For 6 crystals that contain caesium I give here the effective electron mass and band gap. The values come from my own calculations with r2SCAN+D3(BJ), run in VASP. Before these calculations I relaxed the crystal structures with a different method, PBE.

```
crystal             electron mass (mₑ)  band gap (eV)
CsSrBr3 (Pnma)                     0.4          5.172
CsCuF2 (R-3m)                      0.5          0.825
CsAuF2 (R-3m)                      0.5          0.745
CsAgF2 (R-3m)                      0.5          2.438
CsKTeCl6 (F-43m)                   0.7          2.893
Cs2TlBiBr6 (Fm-3m)                 0.3          2.077
```

The band gap does not follow the effective electron mass in any clear way here. No crystal here exceeds the effective electron mass of CsKTeCl6, which is 0.7 mₑ, and none falls below that of Cs2TlBiBr6, which is 0.3 mₑ.